# Electron affinity, minimum direct gap and ionisation energy in films with (001) faces

For this comparison I took 17 films with (001) faces and calculated their electron affinity, minimum direct gap and ionisation energy with PBE0@PBE, using GPAW. I used crystal structures that had already been relaxed with PBE.

| crystal | crystal structure | film | electron affinity (eV) | minimum direct gap (eV) | ionisation energy (eV) |
|---|---|---|---|---|---|
| KNaTe(001) | Pnma | 9.4 Å | 1.2 | 3.17 | 4.407 |
| SrS(001) | – | 12 Å, Sr at the surface | 1.3 | 4.34 | 5.657 |
| Ta3N5(001) | Cmcm | 10.3 Å | 2.8 | 3.22 | 5.843 |
| NaLuO2(001) | I4_1/amd | 5.0 Å | 1.2 | 5.09 | 6.322 |
| TlBr(001) | rock salt | 10.2 Å | 2.4 | 4.15 | 6.515 |
| TlCl(001) | rock salt | 9.8 Å | 2.2 | 4.51 | 6.664 |
| SnF2(001) | P4_12_12 | 6.4 Å | 2.1 | 5.00 | 6.743 |
| K3BrCl2(001) | Immm | 13.8 Å | 0.9 | 6.18 | 7.078 |
| AgCl(001) | rock salt | 5.6 Å | 3.7 | 4.64 | 7.380 |
| ZrSnO4(001) | I4_1/amd | 3.4 Å | 5.1 | 2.33 | 7.380 |
| SrI2(001) | Pnma | 8.5 Å | 3.4 | 4.05 | 7.440 |
| ZrHfO4(001) | P2_1/c | 10.8 Å | 2.0 | 6.08 | 8.123 |
| KF(001) | rock salt | 5.4 Å | 0.5 | 7.66 | 8.130 |
| HfSnO4(001) | P2_1/c | 5.4 Å | 3.8 | 4.79 | 8.569 |
| KIO4(001) | I4_1/a | 6.5 Å | 4.0 | 5.49 | 9.491 |
| AlPO4(001) | P2_1 | 9.0 Å | 3.1 | 6.52 | 9.543 |
| MgF2(001) | Pa-3 | 5.0 Å | 1.9 | 8.66 | 10.562 |

I see a general tendency for the ionisation energy to be higher when the minimum direct gap is larger. It is a tendency, not a law. NaLuO2(001) and SrI2(001) break the pattern. With 5.09 eV, NaLuO2(001) has the larger minimum direct gap (against 4.05 eV for SrI2(001)), while its ionisation energy of 6.322 eV is lower than the 7.440 eV of SrI2(001). Likewise, SrS(001) has a larger minimum direct gap than ZrSnO4(001) (4.34 eV and 2.33 eV), while the ionisation energy of SrS(001), 5.657 eV, is lower than the 7.380 eV of ZrSnO4(001). The 3 crystals that contain fluorine have a mean minimum direct gap of 7.11 eV, the others one of 4.61 eV.